**Surface energy, work function and density of states near the Fermi level for a set of films with (100) faces that contain carbon**

Calculations with PBEsol in Quantum ESPRESSO supply the surface energy, work function and density of states near the Fermi level of 13 films with (100) faces that contain carbon, and these values make up the table below.

\begin{tabular}{lrrrrr}
\hline
crystal & crystal structure & film & surface energy (J/m²) & work function (eV) & DOS within 0.2 eV of the Fermi level (states/eV per atom) \\
\hline
Mo2SiC(100) & Pmn2\_1 & 8.9 Å & 2.9 & 4.46 & 0.757 \\
LaNi2B2C(100) & I4/mmm & 3.8 Å & 2.0 & 3.96 & 0.594 \\
ZrHfC2(100) & P4/nmm & 4.9 Å & 3.8 & 3.63 & 0.554 \\
Si5C(100) & Imm2 & 5.3 Å & 1.5 & 5.13 & 0.551 \\
Ti2BC(100) & P2\_1/m & 4.4 Å & 1.9 & 3.26 & 0.522 \\
Ti3CN2(100) & C2/m & 4.5 Å & 3.7 & 3.86 & 0.457 \\
Hf4CN2(100) & I-4m2 & 9.0 Å & 1.8 & 3.08 & 0.452 \\
Zr5CN4(100) & C2/m & 18.7 Å & 2.9 & 3.71 & 0.319 \\
Si2Ge2SnC(100) & Imm2 & 7.2 Å & 0.8 & 4.77 & 0.275 \\
Hf6CN5(100) & C2/m & 13.5 Å & 1.6 & 2.28 & 0.253 \\
Si2GeSnC2(100) & Imm2 & 9.3 Å & 1.7 & 4.39 & 0.239 \\
Si5Ge3C2(100) & Imm2 & 7.0 Å & 1.1 & 4.69 & 0.163 \\
Si2GeC(100) & P-4m2 & 15.6 Å & 0.5 & 4.37 & 0.110 \\
\hline
\end{tabular}

The density of states near the Fermi level ranges from 0.110 states/eV per atom for Si2GeC(100) to 0.757 states/eV per atom for Mo2SiC(100). A higher density of states near the Fermi level is generally accompanied by a higher surface energy in this table. Consider, as a counterexample, Si5C(100) and Zr5CN4(100). The density of states near the Fermi level is 0.551 states/eV per atom for Si5C(100) and 0.319 states/eV per atom for Zr5CN4(100), whereas the surface energy is 1.5 J/m² and 2.9 J/m², so the surface energy of Si5C(100) is lower despite its higher density of states near the Fermi level. The 4 crystals that contain germanium have a mean density of states near the Fermi level of 0.197 states/eV per atom, the others one of 0.495 states/eV per atom. The density of states near the Fermi level hardly distinguishes ZrHfC2(100) (0.554 states/eV per atom) from Si5C(100) (0.551 states/eV per atom). The surface energy, however, does: 3.8 J/m² for ZrHfC2(100), 1.5 J/m² for Si5C(100).